## Films with (010) faces compared by mean nearest-neighbour distance and surface energy

I ran SevenNet-0 calculations in SevenNet for 18 films with (010) faces, and the table collects the resulting mean nearest-neighbour distance and surface energy.

| crystal | crystal structure | film | mean nearest-neighbour distance (Å) | surface energy (J/m²) |
|---|---|---|---|---|
| Ge2N2O(010) | Cmc2_1 | 8.8 Å | 1.7830 | 1.46 |
| LaCN2Cl(010) | P2_1/m | 8.0 Å | 1.7908 | 0.46 |
| NbAlO4(010) | Pbcn | 5.6 Å | 1.8114 | 0.65 |
| HfSiO4(010) | Cmmm | 13.0 Å | 1.8562 | 1.10 |
| RbAlO2(010) | Pna2_1 | 4.0 Å | 1.9698 | 1.05 |
| Si2GeSnC2(010) | Cm | 6.9 Å | 1.9699 | 0.84 |
| ThZrTiO6(010) | Cm | 7.8 Å | 1.9722 | 0.78 |
| LiYO2(010) | P2_1/c | 9.1 Å | 1.9808 | 1.25 |
| CoNiSiGe(010) | Pmn2_1 | 15.8 Å | 2.3275 | 1.61 |
| NiPdSi(010) | Amm2 | 5.6 Å | 2.3464 | 1.13 |
| AlGaAsP(010) | Cm | 11.8 Å | 2.3828 | 0.67 |
| FeCoNi(010) | Imm2 | 7.0 Å | 2.4496 | 2.13 |
| HfPbS3(010) | Pnma | 5.7 Å | 2.4812 | 0.48 |
| HfTiSi2(010) | Pmc2_1 | 15.3 Å | 2.5212 | 2.12 |
| W2MoSi5Ge(010) | Cm | 9.1 Å | 2.5425 | 1.12 |
| GaIn4As4P(010) | Imm2 | 8.4 Å | 2.5809 | 0.43 |
| GaIn2SbAs2(010) | Imm2 | 6.5 Å | 2.5832 | 0.46 |
| Pb3Se2S(010) | Immm | 6.0 Å | 2.7889 | 0.10 |

- Pb3Se2S(010) has the largest mean nearest-neighbour distance here (2.7889 Å), while Ge2N2O(010) sits at the other end with 1.7830 Å.
- The mean nearest-neighbour distance tells me little about the surface energy here. The two do not seem to be related in any clear way.
- The mean nearest-neighbour distance barely separates Ge2N2O(010) (1.7830 Å) from LaCN2Cl(010) (1.7908 Å). The surface energy does, at 1.46 J/m² against 0.46 J/m².